## Point defects in crystals that contain selenium: gap between filled and empty levels and maximum atomic spin moment

The table below gathers 7 point defects in crystals that contain selenium and gives their gap between filled and empty levels and maximum atomic spin moment, all calculated with PBEsol in Quantum ESPRESSO.

```
crystal     crystal structure                                                      defect  gap between filled and empty levels (eV)  max. spin moment of an atom (μB)
Ca4Sb2Se                P-6m2                                                    12.5% Sn                                      0.17                               0.1
Sb2Te2Se                    –          Sb vacancy (next to 6 Te), sheet, cell of 34 atoms                                      0.00                               0.1
VTl3Se4                 I-43m                                                     6.25% P                                      0.00                               0.2
Mg8Se5S3                  R3m                                                    11.1% As                                      0.44                               0.3
Zn2Hg2SeS3               P3m1  Se-on-Hg antisite (next to 3 S and 1 Se), cell of 32 atoms                                      0.12                               0.5
NaCrSe2                  R-3m                                Na vacancy, cell of 27 atoms                                      0.00                               2.8
MnCdSe2                  C2/m                         Cd-on-Mn antisite, cell of 32 atoms                                      0.14                               4.2
```

No consistent relation between the gap between filled and empty levels and the maximum atomic spin moment emerges from these values.